# Survey of maximum gap near the Fermi level and maximum atomic spin moment across point defects in crystals that contain oxygen

The table below lists the maximum gap near the Fermi level and maximum atomic spin moment of 9 point defects in crystals that contain oxygen, calculated with LDA in GPAW 26.7.0. The crystal structures used in these calculations had previously been relaxed with PBEsol.

| crystal | crystal structure | defect | max. gap near the Fermi level (eV) | max. spin moment of an atom (μB) |
|---|---|---|---|---|
| LiBO2 | I-42d | 12.5% Zn | 6.2 | 0.12 |
| Ba4Ta2O9 | P6_3/m | Ba vacancy (site 3 of 3), cell of 29 atoms | 4.1 | 0.13 |
| LiAlO2 | P4_12_12 | Sn-doped, cell of 32 atoms | 2.9 | 0.17 |
| ZrO2 | P4_2/nmc | P-doped, cell of 24 atoms | 1.5 | 0.22 |
| La5LuO9 | Cm | 11.1% N | 2.7 | 0.26 |
| GeSn3O8 | Pmmm | Sn vacancy (site 1 of 3), cell of 23 atoms | 0.8 | 0.33 |
| TeSO6 | R-3 | Te vacancy, cell of 31 atoms | 0.6 | 0.39 |
| ZrHfO4 | C2/m | Hf vacancy, cell of 35 atoms | 3.2 | 0.46 |
| TaVO5 | P4/nmm | V vacancy, cell of 27 atoms | 1.0 | 0.65 |

Of all entries, the V vacancy in TaVO5 has the largest maximum atomic spin moment and LiBO2 with 12.5% Zn the smallest maximum atomic spin moment, at 0.65 μB and 0.12 μB respectively. The data suggest an inverse tendency: where the maximum atomic spin moment is larger, the maximum gap near the Fermi level is usually smaller. An exception is the Hf vacancy in ZrHfO4. Its maximum atomic spin moment (0.46 μB) is larger than that of P-doped ZrO2 (0.22 μB), yet its maximum gap near the Fermi level, 3.2 eV, is larger than the 1.5 eV of P-doped ZrO2.